Table of effective electron mass and band gap for crystals of space group C2/m that contain oxygen

Below are the effective electron mass and band gap for 10 crystals of space group C2/m that contain oxygen. I computed every value with r2SCAN in VASP 6.6.1. The structures are not relaxed at this level. I took them from a PBEsol relaxation done beforehand.

| crystal | electron mass (mₑ) | band gap (eV) |
|---|---|---|
| ScAlO3 | 1.38 | 4.8 |
| Mn3CrAgO8 | 1.05 | 0.7 |
| LiZr2SbO6 | 0.80 | 2.8 |
| ScGaCu2O4 | 0.50 | 1.7 |
| Li2AlGaO4 | 0.48 | 5.6 |
| Li2CdGeO4 | 0.38 | 2.6 |
| ZnSiO3 | 0.35 | 3.5 |
| AlInO3 | 0.31 | 3.2 |
| Zn2As2O7 | 0.30 | 2.5 |
| SiSn3O8 | 0.25 | 2.0 |

The band gap of Li2AlGaO4, 5.6 eV, is the largest band gap here, while that of Mn3CrAgO8, 0.7 eV, is the smallest band gap. I find no clear relation between the effective electron mass and the band gap in this table. I split the table: the 3 crystals that contain aluminium average 4.5 eV in band gap, the remaining ones 2.3 eV.